### Computed refractive index, Poisson's ratio and elastic constant C11 for a set of crystals of space group R32 that contain oxygen

This table contains calculated refractive index, Poisson's ratio and elastic constant C11 for 6 crystals of space group R32 that contain oxygen. Method: PBEsol. Code: VASP.

\begin{tabular}{lrrr}
\hline
crystal & long-wavelength refractive index & Poisson's ratio & C11 (GPa) \\
\hline
ScGaO3 & 2.155 & 0.32 & 337.84 \\
MgGeO3 & 1.951 & 0.27 & 323.20 \\
YAlO3 & 1.992 & 0.31 & 323.67 \\
MgHfO3 & 2.002 & 0.30 & 286.68 \\
YGaO3 & 2.106 & 0.34 & 290.18 \\
YInO3 & 2.117 & 0.33 & 260.93 \\
\hline
\end{tabular}

A higher Poisson's ratio mostly goes with a higher refractive index in these crystals. The trend does not hold for YGaO3 relative to ScGaO3: Poisson's ratio 0.34 against 0.32, refractive index 2.106 against 2.155. The crystal with the higher Poisson's ratio thus has the lower refractive index. The refractive index ranges from 1.951 for MgGeO3 to 2.155 for ScGaO3.